### Data: formation energy, density and volume per atom of crystals that contain lead

Below are formation energy, density and volume per atom for 13 crystals that contain lead. The values were computed with LDA, using SIESTA. Mean atomic mass: from the formula, not from the calculations.

| crystal | mean atomic mass (u) | formation energy (eV/atom) | density (g/cm³) | volume per atom (Å³) |
|---|---|---|---|---|
| Cs2Pb2Br3Cl3 (Cm) | 103 | -1.72 | 4.7 | 36.487 |
| HgPb4Se5 (I4/mmm) | 142 | -0.50 | 8.8 | 27.024 |
| ZnPbAsP (I2_12_12_1) | 95 | 0.07 | 6.4 | 24.683 |
| Ge2Pb5C3 (R3m) | 122 | 1.14 | 8.9 | 22.626 |
| Zn2PbSe3 (Immm) | 96 | -0.39 | 7.4 | 21.577 |
| Pd3Pb2S2 (R-3m) | 114 | -0.51 | 9.6 | 19.651 |
| SnPb3O4 (Imma) | 101 | -1.38 | 8.9 | 18.861 |
| InAg6Pb (P4/mmm) | 121 | 0.02 | 11.1 | 18.092 |
| Mo6PbS8 (R-3) | 69 | -0.93 | 6.4 | 17.874 |
| SrPbO2 (Pmc2_1) | 82 | -2.31 | 8.1 | 16.746 |
| Al2PbO4 (Ama2) | 46 | -2.76 | 5.7 | 13.637 |
| PbO2 (Pa-3) | 80 | -1.06 | 10.2 | 13.003 |
| SrNb2PbO6 (Fm-3m) | 58 | -2.97 | 7.5 | 12.814 |

Volume per atom: maximum 36.487 Å³ (Cs2Pb2Br3Cl3), minimum 12.814 Å³ (SrNb2PbO6). As a tendency, mean atomic mass is higher in crystals whose volume per atom is larger. Compare ZnPbAsP and InAg6Pb: volume per atom 24.683 Å³ against 18.092 Å³, mean atomic mass 95 u against 121 u. Here the larger volume per atom comes with a mean atomic mass that is lower. Of the crystals listed, 5 contain oxygen. Their mean volume per atom is 15.012 Å³, against 23.502 Å³ for the others.

LDA usually underestimates volumes slightly. Densities are therefore slightly overestimated.